### Calculated density, electronic permittivity and static permittivity for crystals that contain aluminium

The density, electronic permittivity and static permittivity of 6 crystals that contain aluminium were calculated with PBE+D3(BJ) in VASP and are gathered in the table that follows.

```json
[
  {"crystal": "AlHO2 (Pnma)", "density (g/cm³)": 3.376, "electronic relative permittivity": 3.1, "static relative permittivity": 8.68},
  {"crystal": "AlPS4 (I222)", "density (g/cm³)": 2.185, "electronic relative permittivity": 4.4, "static relative permittivity": 5.74},
  {"crystal": "Al4SeS3 (P3m1)", "density (g/cm³)": 2.653, "electronic relative permittivity": 6.2, "static relative permittivity": 8.09},
  {"crystal": "Al2SeS (R3m)", "density (g/cm³)": 2.990, "electronic relative permittivity": 6.4, "static relative permittivity": 8.32},
  {"crystal": "Al2AsP (P-4m2)", "density (g/cm³)": 3.093, "electronic relative permittivity": 8.7, "static relative permittivity": 10.72},
  {"crystal": "AlSb (zinc blende)", "density (g/cm³)": 4.233, "electronic relative permittivity": 11.7, "static relative permittivity": 12.94}
]
```

- Crystals with a higher static permittivity tend to have a higher density as well, though the trend is not strict.
- Among the crystals that break the pattern are Al2AsP and AlHO2, where a higher static permittivity for Al2AsP (10.72 against 8.68) goes with a lower density (3.093 g/cm³ against 3.376 g/cm³).
- The density ranges from 2.185 g/cm³ for AlPS4 to 4.233 g/cm³ for AlSb.
- The 3 crystals that contain sulfur have a mean density of 2.609 g/cm³, while the remaining ones average 3.567 g/cm³.